We calculated the formation energy, mean nearest-neighbour distance and band gap of 10 crystals of four elements with r2SCAN in VASP. The table collects the results. The mean atomic mass is not computed but derived from the chemical formula.

```
crystal            formation energy (eV/atom)  mean nearest-neighbour distance (Å)  mean atomic mass (u)  band gap (eV)
Li3In2CoO6 (C2/m)                       -1.88                               2.0188                  33.8          2.193
Mg6ZnCdS8 (P-1)                         -1.42                               2.5884                  36.3          2.207
KScPBr (R3m)                            -1.51                               2.8427                  48.7          2.453
MgZn2Cd3O6 (P31m)                       -1.58                               2.0202                  49.0          0.746
BaSr3Zr2O8 (Amm2)                       -3.42                               2.1931                  50.8          3.731
Y3ScIn2N6 (Pmmm)                        -1.32                               2.3636                  52.1          0.797
TaNb7C4N4 (C2)                          -0.85                               2.2312                  58.5          0.000
Al4Ni2PtIr (Pmm2)                       -0.85                               2.4953                  76.6          0.000
ZnCdPbSe3 (P3m1)                        -0.63                               2.6189                 103.7          1.276
Pd4Ge2SnPb (Pm)                         -0.40                               2.5885                 112.1          0.000
```

Crystals with a higher mean atomic mass tend to have a higher formation energy. One exception is BaSr3Zr2O8, whose mean atomic mass (50.8 u) is higher than that of Mg6ZnCdS8 (36.3 u) while its formation energy (-3.42 eV/atom) is lower than that of Mg6ZnCdS8 (-1.42 eV/atom).